The table below lists the gap between filled and empty levels and maximum atomic spin moment of 7 point defects in crystals that contain oxygen, all calculated with r2SCAN+rVV10 in the unnamed code. The crystal structures used here had been relaxed beforehand with PBEsol.

| crystal | crystal structure | defect | gap between filled and empty levels (eV) | max. spin moment of an atom (μB) |
|---|---|---|---|---|
| LuScSi2O7 | C2 | N-doped, cell of 33 atoms | 1.59 | 0.5 |
| YNbGe2O8 | I-4 | Ge vacancy (site 1 of 2), cell of 23 atoms | 1.21 | 0.7 |
| Li2CrO4 | Cmcm | O vacancy (2-fold site), cell of 27 atoms | 0.20 | 1.1 |
| ZnO | P4_2/mnm | N-doped, +3% biaxial strain in the (001) plane, cell of 32 atoms | 0.05 | 0.4 |
| SiO2 | P6_322 | B-doped, cell of 36 atoms | 0.00 | 0.2 |
| WPbO4 | I4_1/a | N-doped, cell of 24 atoms | 0.00 | 0.3 |
| AlGaCu2O4 | C2/m | Al vacancy, +2.4% biaxial strain in the (10-10) plane, cell of 31 atoms | 0.00 | 0.3 |

On the whole, the gap between filled and empty levels rises along with the maximum atomic spin moment: where the maximum atomic spin moment is larger, the gap between filled and empty levels is usually larger too. You can see an exception in the O vacancy in Li2CrO4 and N-doped LuScSi2O7: the O vacancy in Li2CrO4 has the larger maximum atomic spin moment of the two, 1.1 μB compared with 0.5 μB, and still its gap between filled and empty levels (0.20 eV) is smaller than that of N-doped LuScSi2O7 (1.59 eV).